### Crystals of space group P6_3/mmc that contain tin: density, volume per atom and formation energy

GPAW was used to calculate density, volume per atom and formation energy at the PBEsol level for 11 crystals of space group P6_3/mmc that contain tin, and the table reports the values obtained.

```
crystal,density (g/cm³),volume per atom (Å³),formation energy (eV/atom)
SnO2,2.9,28.62,-1.2371
Ca2Sn,3.8,29.07,-0.6889
BaSn3,6.7,30.49,-0.5277
CaLiSn,3.6,25.77,-0.4491
Ni3Sn,9.9,12.41,-0.2320
Na2MgSn,2.9,27.12,-0.2194
LiInSn,5.8,23.05,-0.1975
LiCdSn,6.0,21.85,-0.1922
Au2Sn,14.3,19.82,-0.0390
InSn2N,7.6,20.09,0.2079
MnWSn,12.1,16.37,0.6879
```

Crystals with a larger volume per atom mostly have a lower formation energy. The tendency does not hold for LiCdSn compared with Ni3Sn. Although the volume per atom of LiCdSn is larger (21.85 Å³ against 12.41 Å³), its formation energy, -0.1922 eV/atom, is higher than the -0.2320 eV/atom of Ni3Sn. The largest volume per atom in the table belongs to BaSn3 (30.49 Å³), the smallest to Ni3Sn (12.41 Å³).